### Values of density and volume per atom in a set of crystals that contain bromine

For 13 crystals that contain bromine, the density and volume per atom were calculated with PBE using VASP, and the results are collected below. Unlike the calculated columns, the mean atomic mass comes from the formula.

\begin{tabular}{lrrrr}
\hline
crystal & structure & density (g/cm³) & volume per atom (Å³) & mean atomic mass (u) \\
\hline
Rb4Br3 & Pm-3m & 2.5 & 55.2 & 83 \\
KBr & P6\_3/mmc & 2.1 & 46.5 & 60 \\
Bi3Br2 & R-3c & 6.6 & 39.4 & 157 \\
KPrBr4 & P1 & 4.0 & 35.0 & 83 \\
MoBr3 & R-3 & 5.1 & 27.4 & 84 \\
Si3Br & I-4m2 & 2.6 & 25.9 & 41 \\
Hf4Br & P4/mmm & 10.5 & 25.2 & 159 \\
ZnBr & rock salt & 4.8 & 25.0 & 73 \\
Hf2Br3 & R-3c & 8.5 & 23.3 & 119 \\
Ti3CuBr & P4/mmm & 4.2 & 22.9 & 57 \\
ZrSeBr & P-6m2 & 6.3 & 22.1 & 83 \\
MgW2Br4O4 & Pm & 5.3 & 22.1 & 71 \\
Li4BrF3 & Pmm2 & 2.7 & 12.8 & 21 \\
\hline
\end{tabular}

Crystals with a higher density tend to have a higher mean atomic mass as well. Compared with Rb4Br3, Ti3CuBr has a higher density (4.2 g/cm³ versus 2.5 g/cm³) and yet a lower mean atomic mass (57 u versus 83 u). The atoms in Rb4Br3 take up more room than those in Ti3CuBr, at 55.2 Å³ per atom against 22.9 Å³. That is why Rb4Br3 is the less dense crystal despite its heavier atoms. Of all entries, Hf4Br has the highest density, at 10.5 g/cm³, and KBr the lowest density, at 2.1 g/cm³.